# Values of density, maximum zone-centre phonon frequency without LO shift, lattice parameter a and Debye temperature for crystals of space group Immm that contain nitrogen

For 10 crystals of space group Immm that contain nitrogen, the table gives the density, maximum zone-centre phonon frequency without LO shift, lattice parameter a and Debye temperature as calculated with MACE-MPA-0 in MACE.

```
crystal,density (g/cm³),"max. phonon at Γ, no LO shift (cm⁻¹)",a (Å),elastic Debye temperature (K)
Ti4VCN4,5.466,643,3.00,913.58
La3Si2N3O4,6.620,902,3.62,551.00
Zr3V2N5,6.685,543,3.17,601.89
La3Ge2N3O4,7.077,768,3.81,469.93
La3Sn2N3O4,7.115,763,4.08,401.01
Nb2VCN2,7.394,648,3.11,602.29
LuY2N3,7.598,490,3.44,544.06
LuIn2N3,9.533,493,3.36,456.52
Lu2In3N5,9.782,557,3.34,465.61
Hf3V2N5,10.871,549,3.13,473.90
```

As a tendency, crystals whose lattice parameter a is larger have a lower Debye temperature. A counterexample is La3Si2N3O4, whose lattice parameter a of 3.62 Å is larger than the 3.34 Å of Lu2In3N5, while its Debye temperature, 551.00 K, is higher than the 465.61 K found for Lu2In3N5. The comparison of La3Ge2N3O4 with LuIn2N3 runs counter to the tendency as well: a larger lattice parameter a, 3.81 Å as opposed to 3.36 Å, goes with a Debye temperature that is higher, 469.93 K as opposed to 456.52 K. The Debye temperature of Ti4VCN4, 913.58 K, is the highest in the table, and that of La3Sn2N3O4, 401.01 K, is the lowest.